This entry collects calculated values of the effective electron mass, band gap, mean nearest-neighbour distance and density for 10 crystals of two elements. All calculations were carried out in ABINIT at the WC level.

| crystal | electron mass (mₑ) | band gap (eV) | mean nearest-neighbour distance (Å) | density (g/cm³) |
|---|---|---|---|---|
| CsAu (CsCl type) | 0.213 | 0.790 | 3.5917 | 7.68 |
| SnO2 (P3_121) | 0.322 | 1.792 | 1.9509 | 4.97 |
| BeSe (zinc blende) | 0.337 | 2.460 | 2.2228 | 4.32 |
| ZnS (zinc blende) | 0.166 | 2.046 | 2.3191 | 4.21 |
| RbBr (rock salt) | 0.373 | 4.256 | 3.4416 | 3.37 |
| Rb2Se (antifluorite) | 0.312 | 1.860 | 3.4591 | 3.26 |
| SnO2 (Fd-3m) | 0.238 | 1.469 | 1.9201 | 2.87 |
| GeO2 (Fd-3m) | 0.329 | 2.825 | 1.7199 | 2.77 |
| NaCl (rock salt) | 0.394 | 4.983 | 2.8180 | 2.17 |
| LiCl (rock salt) | 0.459 | 6.290 | 2.5388 | 2.15 |

Crystals with a larger band gap tend, on the whole, to have a larger effective electron mass as well. ZnS and SnO2 (P3_121) illustrate that the relation is not strict: ZnS has the larger band gap of the two (2.046 eV against 1.792 eV), yet the smaller effective electron mass (0.166 mₑ against 0.322 mₑ).